**Point defects in crystals that contain calcium: calculated substitution energy, distance to the site's neighbours and change in volume per atom**

For 8 point defects in crystals that contain calcium, the substitution energy, distance to the site's neighbours and change in volume per atom given below were computed with UPET at the PET-OMat-S level.

```
crystal,crystal structure,defect,substitution energy (eV),mean distance to neighbours (Å),change in volume (%)
CaC2,C2/c,"P-doped, cell of 24 atoms",0.9,1.6138,1.8
Ca2Si3C,R32,"B-doped, cell of 24 atoms",-1.0,2.0701,0.9
CaZnNiP2,I-4m2,"Fe-doped, cell of 25 atoms",0.5,2.3234,0.8
Ca2Nb2O7,Fd-3m,"Zr-doped, cell of 44 atoms",-1.1,2.0859,0.8
Ca2Sn3O8,C2/m,"Ta-doped, cell of 26 atoms",-3.0,2.0260,0.1
CaMn2Sb2,P-3m1,"Sn-doped, cell of 30 atoms",0.6,2.7269,-0.1
SrCa3Mg8,P3m1,"Y-doped, cell of 36 atoms",0.2,3.6668,-0.8
CaSi2,R-3m,"Y-doped, cell of 36 atoms",-0.3,3.0578,-0.8
```

Among the crystals considered, Y-doped SrCa3Mg8 has the largest distance to the site's neighbours (3.6668 Å), while P-doped CaC2 has the smallest (1.6138 Å). With some exceptions, the crystals with a larger change in volume per atom show a smaller distance to the site's neighbours. One departure from the trend concerns Fe-doped CaZnNiP2 and Ta-doped Ca2Sn3O8: the change in volume per atom of Fe-doped CaZnNiP2 is larger (0.8 % versus 0.1 %), yet its distance to the site's neighbours (2.3234 Å) is larger than that of Ta-doped Ca2Sn3O8 (2.0260 Å).

All defects are neutral, and their energies refer to the exchange of atoms with the pure elements.